# Crystals that contain lead: longitudinal speed of sound, transverse speed of sound, elastic constant C44 and maximum zone-centre phonon frequency without LO shift

This table lists the longitudinal speed of sound, transverse speed of sound, elastic constant C44 and maximum zone-centre phonon frequency without LO shift of 9 crystals that contain lead, as calculated with PET-OMat-S in UPET.

```
crystal,structure,longitudinal speed of sound (km/s),transverse speed of sound (km/s),C44 (GPa),"max. phonon at Γ, no LO shift (cm⁻¹)"
EuPbTe2,R-3m,2.956,1.647,31.18,102.0
HgPdPb4,I422,2.349,1.036,7.47,128.6
SnPb4TeSe4,R3m,2.954,1.643,29.45,149.7
CdPbSe2,R-3m,3.331,1.710,23.85,152.3
RhPb,NiAs type,3.564,1.727,66.35,162.2
Sn2PbSe2S,P-3m1,3.543,1.913,39.33,183.1
MgPb2Se2S,P-3m1,3.582,1.968,35.74,246.4
BaPbO3,cubic perovskite,4.817,2.803,54.50,522.0
Si5PbC6,P3m1,8.414,5.200,106.97,918.3
```

The table shows a tendency for a higher elastic constant C44 to go along with a higher longitudinal speed of sound. Compared with CdPbSe2, EuPbTe2 has the higher elastic constant C44 (31.18 GPa against 23.85 GPa), yet its longitudinal speed of sound, at 2.956 km/s against 3.331 km/s, is lower. With 106.97 GPa, Si5PbC6 has the highest elastic constant C44 listed, while HgPdPb4 has the lowest at 7.47 GPa.